We calculated the formation energy, minimum optical phonon frequency, volume per atom and maximum zone-centre phonon frequency without LO shift of 17 crystals that contain niobium. The method was PET-MAD-S 1.6, and the program was UPET. The results fill the table below.

```
crystal            formation energy (eV/atom)  min. optical phonon at Γ (cm⁻¹)  volume per atom (Å³)  max. phonon at Γ, no LO shift (cm⁻¹)
ZrHfNb2N4 (Pmm2)                      -1.6553                              151                  11.2                                   668
Zr2TaNbN4 (P-6m2)                     -1.6512                              107                  11.3                                   689
Zr4Nb3N7 (C2/m)                       -1.6140                               92                  11.6                                   543
HfNb3N4 (Pmm2)                        -1.4999                              155                  10.9                                   679
ZrTa2Nb3N6 (Cm)                       -1.4290                              133                  10.9                                   680
TaNb2CN2 (Imm2)                       -1.0306                               24                  11.0                                   664
Ta4Nb4As3P5 (Pm)                      -0.9312                               67                  16.5                                   392
Nb3Mo5N8 (Cm)                         -0.7976                             -121                  10.4                                   595
TiNbSi4 (P2_1/m)                      -0.5083                              149                  14.4                                   455
TaNbSi4 (P2)                          -0.4983                              125                  14.4                                   390
TaNb2P3 (P3m1)                        -0.2190                              -64                  19.6                                   456
NbRuC (P-62m)                         -0.0592                              -29                  11.8                                   440
TaNbAs2 (P3m1)                         0.0431                              -42                  18.8                                   313
NbAgRu2 (Heusler)                      0.0924                              135                  15.1                                   212
NbCu (P4/nmm)                          0.0948                              129                  15.2                                   227
Nb3GeSnC3 (Pm)                         0.2936                               49                  16.9                                   734
NbTlGeC (R3m)                          0.4079                              -41                  21.1                                   619
```

NbTlGeC has the highest formation energy in the table, at 0.4079 eV/atom. ZrHfNb2N4 has the lowest, at -1.6553 eV/atom. In most cases, the crystal with the larger volume per atom also has the higher formation energy.

Zr2TaNbN4 and Nb3Mo5N8 go against the trend. The volume per atom is 11.3 Å³ for Zr2TaNbN4 and 10.4 Å³ for Nb3Mo5N8. But the formation energy is -1.6512 eV/atom for Zr2TaNbN4 and -0.7976 eV/atom for Nb3Mo5N8, so it is lower for Zr2TaNbN4. The 7 crystals that contain nitrogen have a mean formation energy of -1.3825 eV/atom. The others average -0.1284 eV/atom. Similar volume per atom does not mean similar formation energy. Zr4Nb3N7 and NbRuC show this, with a volume per atom of 11.6 Å³ and 11.8 Å³ but a formation energy of -1.6140 eV/atom and -0.0592 eV/atom.

A minus sign in this table has a special meaning. It marks an imaginary phonon frequency. Such a frequency tells us the structure cannot stay stable as it is.